### Computed lattice parameter a, formation energy and lattice parameter b of crystals of space group Pnma

Calculations with PBE, performed in ABINIT, yield the lattice parameter a, formation energy and lattice parameter b of the 6 crystals of space group Pnma listed below.

| crystal | a (Å) | formation energy (eV/atom) | b (Å) |
|---|---|---|---|
| In2O3 | 5.87 | -1.299 | 3.2505 |
| Na2S | 7.19 | -1.036 | 4.3456 |
| BaH2 | 6.82 | -0.514 | 4.1569 |
| TiO2 | 5.97 | -3.043 | 3.7671 |
| CaH2 | 5.90 | -0.566 | 3.5734 |
| PtSi | 5.66 | -0.668 | 3.6277 |

Of all crystals listed, BaH2 has the highest formation energy (-0.514 eV/atom) and TiO2 the lowest (-3.043 eV/atom). The formation energy gives no reliable indication of the lattice parameter b in this set.